Listed below are 13 crystals of four elements with their onset of strong absorption, refractive index at 193 nm and median optical transition energy, calculated in VASP at the r2SCAN (shifted to the evGW0@r2SCAN gap) level. The mean atomic mass requires no calculation. It is fixed by the formula.

```
crystal             mean atomic mass (u)  onset of absorption above 10 per μm (eV)  refractive index at 193 nm  median optical transition energy (eV)
Sc2In2As3F3 (C2)                      60                                       1.9                       1.382                                    3.6
AlGa4In3As8 (Pm)                      78                                       2.6                       1.736                                    4.6
ZrSnPb2O6 (P4/mmm)                    72                                       4.3                       2.840                                    6.9
AlGa4In3N8 (Pm)                       48                                       3.3                       2.538                                    7.8
Mg2InAgS4 (I-42m)                     50                                       4.2                       2.408                                    7.9
Mg2GaAgS4 (I-42m)                     44                                       4.7                       2.579                                    8.2
LaAl2BiO6 (P-3m1)                     50                                       5.4                       2.482                                    9.7
SrCaZr2O6 (P4/mmm)                    41                                       6.4                       2.659                                   10.4
Ba2ZrHfO6 (P4/mmm)                    64                                       6.1                       2.672                                   10.8
Sr2ZrSnO6 (P4/mmm)                    48                                       6.5                       2.381                                   11.1
SrCaSn2O6 (P4/mmm)                    46                                       5.9                       2.120                                   11.2
LaYAl2O6 (P-3m1)                      38                                       6.5                       2.352                                   12.1
LaScAl2O6 (P-3m1)                     33                                       6.6                       2.285                                   12.3
```

Of all entries, LaScAl2O6 has the highest median optical transition energy (12.3 eV) and Sc2In2As3F3 the lowest median optical transition energy (3.6 eV). As a tendency, the crystals with the higher onsets of strong absorption also have the higher median optical transition energies. Compared with SrCaSn2O6, SrCaZr2O6 has a higher onset of strong absorption (6.4 eV against 5.9 eV) but a median optical transition energy that is lower (10.4 eV against 11.2 eV). This pair runs against the tendency. The mean median optical transition energy is 6.0 eV among the 4 crystals that contain indium and 10.3 eV among the others.